## Maximum shift of a host atom, density of states near the Fermi level and defect formation energy for a set of point defects in crystals that contain hafnium

For 11 point defects in crystals that contain hafnium, maximum shift of a host atom, density of states near the Fermi level and defect formation energy were computed with Quantum ESPRESSO at the PBEsol level and are collected below.

```
crystal     crystal structure                                                                  defect  max. shift of a host atom (Å)  DOS within 0.4 eV of the Fermi level (states/eV per atom)  defect formation energy (eV)
Zr3Hf2CN4                 R3m                              Zr vacancy (site 1 of 3), cell of 29 atoms                          0.112                                                       0.25                         5.891
Hf9W4S               P6_3/mmc                                        S interstitial, cell of 29 atoms                          0.163                                                       0.79                        −2.784
CaHfCd6                P4/mmm                                            Hf vacancy, cell of 31 atoms                          0.057                                                       0.61                         0.946
ZrHf3Ti2N6               P2/m                                        C interstitial, cell of 25 atoms                          1.296                                                       0.32                         4.090
Zr3Hf2NbN6               P2/m               N vacancy (next to 2 Hf, 2 Nb and 2 Zr), cell of 23 atoms                          0.055                                                       0.33                         2.879
Zr3HfN4                  R-3m                                     Zr-on-Hf antisite, cell of 32 atoms                          0.031                                                       0.30                        −0.006
HfB2                   P6/mmm  Hf vacancy, +1.6% biaxial strain in the (0001) plane, cell of 23 atoms                          0.016                                                       0.16                         5.939
HfZn2             cubic Laves                                     Zn-on-Hf antisite, cell of 24 atoms                          0.123                                                       0.71                        −0.240
HfVN2                   P-6m2   V vacancy, +2.4% biaxial strain in the (0001) plane, cell of 35 atoms                          0.173                                                       0.43                         2.395
HfTi2N3                 P-3m1                     N vacancy (next to 3 Hf and 3 Ti), cell of 23 atoms                          0.068                                                       0.40                         3.313
ZrHfC2                   Pmmn                     C vacancy (next to 2 Hf and 4 Zr), cell of 31 atoms                          0.079                                                       0.21                         1.232
```

Defect formation energies range from −2.784 eV for the S interstitial in Hf9W4S to 5.939 eV for the Hf vacancy in HfB2. Crystals with a higher defect formation energy tend to have a lower density of states near the Fermi level. For the C interstitial in ZrHf3Ti2N6 and the C vacancy in ZrHfC2, the trend is reversed: 4.090 eV against 1.232 eV in defect formation energy, but 0.32 states/eV per atom against 0.21 states/eV per atom in density of states near the Fermi level, so the density of states near the Fermi level of the C interstitial in ZrHf3Ti2N6 is higher. All defects are neutral, and their energies refer to atoms exchanged with the pure elements.